# Calculated Fermi velocity, lattice parameter c and lattice parameter b for crystals of space group Immm that contain platinum

For 7 crystals of space group Immm that contain platinum, the Fermi velocity, lattice parameter c and lattice parameter b were computed at the PBEsol level in the unnamed plane-wave code and are listed here.

```json
[
  {"crystal": "Au2Pt", "mean Fermi velocity (×10⁵ m/s)": 7.8, "c (Å)": 8.55, "b (Å)": 4.022},
  {"crystal": "NbPt2", "mean Fermi velocity (×10⁵ m/s)": 6.3, "c (Å)": 8.46, "b (Å)": 3.954},
  {"crystal": "Pt2W", "mean Fermi velocity (×10⁵ m/s)": 5.7, "c (Å)": 8.26, "b (Å)": 3.940},
  {"crystal": "PtRu2", "mean Fermi velocity (×10⁵ m/s)": 4.9, "c (Å)": 8.17, "b (Å)": 3.784},
  {"crystal": "VPt2", "mean Fermi velocity (×10⁵ m/s)": 4.7, "c (Å)": 8.30, "b (Å)": 3.781},
  {"crystal": "PtRh2", "mean Fermi velocity (×10⁵ m/s)": 4.1, "c (Å)": 8.12, "b (Å)": 3.823},
  {"crystal": "Ni2Pt", "mean Fermi velocity (×10⁵ m/s)": 2.7, "c (Å)": 7.74, "b (Å)": 3.562}
]
```

Crystals with a larger lattice parameter b mostly had a higher Fermi velocity as well, though not in every case. An exception to this was found in PtRh2 compared with PtRu2: 3.823 Å against 3.784 Å for the lattice parameter b, which is larger for PtRh2, but 4.1 ×10⁵ m/s against 4.9 ×10⁵ m/s for the Fermi velocity, which is lower for PtRh2. The highest Fermi velocity in the table was found for Au2Pt, at 7.8 ×10⁵ m/s. The lowest Fermi velocity was that of Ni2Pt, at 2.7 ×10⁵ m/s.